The table lists the distance to the site's neighbours and change in volume per atom of 13 point defects in crystals that contain tungsten, calculated with PET-OMat-S in UPET.

| crystal | crystal structure | defect | mean distance to neighbours (Å) | change in volume (%) |
|---|---|---|---|---|
| TiCu4W | F-43m | 25% Ta | 2.89 | 0.842 |
| Nb2W | P-3m1 | Mn-doped, +1% biaxial strain in the (0001) plane, cell of 27 atoms | 2.79 | -0.752 |
| TaWMo2 | P2/m | 25% Ti | 2.78 | -0.070 |
| Ir3W | P6_3/mmc | Nb-doped, cell of 24 atoms | 2.77 | 0.519 |
| Re3W4 | I4mm | 12.5% Ta | 2.77 | 0.739 |
| ReW | Cmmm | 6.25% Mn | 2.73 | -0.632 |
| WSiC2 | P6_3mc | 25% Bi | 2.56 | 12.557 |
| WMoSiC | Pmm2 | 25% N, +0.5% biaxial strain in the (100) plane | 2.23 | -0.129 |
| Hf2WMoO10 | Cm | Zr-doped, cell of 28 atoms | 2.13 | 0.203 |
| WN | wurtzite | 5.56% Ti | 2.04 | -0.168 |
| Ir3WO8 | Immm | Al-doped, cell of 24 atoms | 1.96 | -1.867 |
| WB2 | P6_3/mmc | 3.12% Ga | 1.93 | 2.712 |
| WO3 | ReO3 type | N-doped, cell of 32 atoms | 1.91 | 0.409 |

In this table, the distance to the site's neighbours and the change in volume per atom show no clear relation. The change in volume per atom ranges from -1.867 % for Al-doped Ir3WO8 to 12.557 % for WSiC2 with 25% Bi.